For 11 crystals of three elements, the formation energy and maximum atomic spin moment were calculated with PBEsol, using the unnamed code, and are summarised in the table.

```
crystal   structure  formation energy (eV/atom)  max. spin moment of an atom (μB)
NiCu2Pt          Cm                     −0.0463                               0.2
CuSO4        Pmn2_1                     −1.0685                               0.4
VSi4C5         Imm2                     −0.0636                               0.6
HfVS4        P2_1/c                     −1.1118                               0.9
CdMoF6          R-3                     −2.2996                               1.2
FeCoB2        I-4m2                     −0.4487                               1.4
CoNi4Ru3       P2/m                      0.1512                               1.7
Mn2Fe2Co       C2/m                      0.0859                               2.2
Mn2PdIr        C2/m                     −0.0195                               3.0
VFeO3           R3c                     −1.8572                               3.3
Mn2CrSe3       C2/m                     −0.3280                               3.7
```

For CoNi4Ru3, a formation energy of 0.1512 eV/atom is obtained, the highest in the table. The lowest, −2.2996 eV/atom, is obtained for CdMoF6. No clear relation between the formation energy and the maximum atomic spin moment is found in this table. The 3 crystals that contain cobalt have a mean formation energy of −0.0705 eV/atom, the others one of −0.8493 eV/atom.